This section turns to 16 crystals that contain copper, whose mean nearest-neighbour distance, formation energy and density were computed with r2SCAN as implemented in GPAW 26.7.0 and are listed in the table that follows.

| crystal | mean nearest-neighbour distance (Å) | formation energy (eV/atom) | density (g/cm³) |
|---|---|---|---|
| CuSiSN (P6_3mc) | 1.76 | 0.4953 | 2.911 |
| Mg3Cu3P4 (P-43m) | 2.41 | -0.2653 | 3.607 |
| Ti2Cr2CuAgS8 (Imm2) | 2.36 | -1.1262 | 4.044 |
| BeCu2S2 (I4/mmm) | 2.49 | 0.2333 | 4.569 |
| Cu2SnS3 (Cc) | 2.32 | -0.4422 | 4.714 |
| NaCu4Se3S (P3m1) | 2.41 | -0.3915 | 5.338 |
| CuSbF4 (R-3m) | 2.23 | -1.7835 | 5.352 |
| Sr2CuO3 (Immm) | 2.14 | -2.2832 | 5.450 |
| GaCuSe2 (I-42d) | 2.42 | -0.5798 | 5.509 |
| LuAl8Cu4 (I4/mmm) | 2.61 | -0.3223 | 5.553 |
| LiCu5 (P6/mmm) | 2.49 | 0.0492 | 6.590 |
| Al2Cu5Ag (R-3m) | 2.50 | -0.1169 | 7.667 |
| Cu3AuSn4 (P-3m1) | 2.62 | -0.0376 | 9.100 |
| Cu3Ag3Sn2 (Pm) | 2.74 | 0.0836 | 9.420 |
| AlCuAgPt (Pmmm) | 2.64 | -0.3652 | 11.274 |
| AlCuIr (Imma) | 2.47 | -0.2674 | 12.076 |

The largest mean nearest-neighbour distance in the table is found for Cu3Ag3Sn2, namely 2.74 Å, and the smallest for CuSiSN, namely 1.76 Å. On the whole, crystals with a higher density also tend to have a larger mean nearest-neighbour distance, although the tendency is not without exceptions. Sr2CuO3 runs against this tendency: its density of 5.450 g/cm³ is higher than that of Mg3Cu3P4 (3.607 g/cm³), yet its mean nearest-neighbour distance, 2.14 Å, is smaller than the 2.41 Å found for Mg3Cu3P4. Sr2CuO3 and LuAl8Cu4 share almost the same density (5.450 g/cm³ as against 5.553 g/cm³), and yet the mean nearest-neighbour distance of Sr2CuO3, 2.14 Å, stands clearly apart from the 2.61 Å of LuAl8Cu4.